### Transverse speed of sound, density, elastic constant C11 and elastic constant C44 of crystals that contain hafnium

Calculations with PET-OMat-S in UPET supply the transverse speed of sound, density, elastic constant C11 and elastic constant C44 of 13 crystals that contain hafnium, which the following table sets side by side.

```
crystal              transverse speed of sound (km/s)  density (g/cm³)  C11 (GPa)  C44 (GPa)
HfCdSeO2 (P4/mmm)                               2.616            7.279     344.36      20.38
Hf3Ge (Pm-3n)                                   1.875           12.556     195.56      33.29
Hf2CrMoN4 (P4mm)                                3.141           10.837     402.41      59.01
HfFe2 (cubic Laves)                             2.397           11.504     187.20      74.87
HfAl2 (cubic Laves)                             3.370            7.423     245.82      77.90
HfZnPd6 (P4/mmm)                                2.150           11.748     203.01      80.90
HfTiCrN3 (I4mm)                                 3.851            8.668     433.60      88.90
HfAlPd6 (P4/mmm)                                2.437           11.298     227.13      92.65
Hf3Ga2 (P4/mbm)                                 2.391           11.557     218.56      98.12
Hf2TaSi2 (P4/mbm)                               3.040           11.411     323.97     122.79
HfTi2CN2 (I4/mmm)                               4.531            8.138     457.91     149.26
ZrHf3N4 (R-3m)                                  3.344           12.035     419.67     165.88
HfTiV2C2N2 (P4/mmm)                             4.787            7.770     468.43     167.45
```

Crystals with a higher transverse speed of sound mostly have a lower density. The trend does not hold for HfTiCrN3 and HfCdSeO2. The transverse speed of sound of HfTiCrN3 (3.851 km/s) exceeds that of HfCdSeO2 (2.616 km/s), while the density of HfTiCrN3 (8.668 g/cm³) is higher than the 7.279 g/cm³ of HfCdSeO2. Another exception involves ZrHf3N4 and HfAlPd6. The transverse speed of sound of ZrHf3N4 is higher, at 3.344 km/s compared with 2.437 km/s, but its density is higher: 12.035 g/cm³ versus 11.298 g/cm³. The transverse speed of sound barely separates HfAl2 (3.370 km/s) from ZrHf3N4 (3.344 km/s). The density does, with 7.423 g/cm³ against 12.035 g/cm³.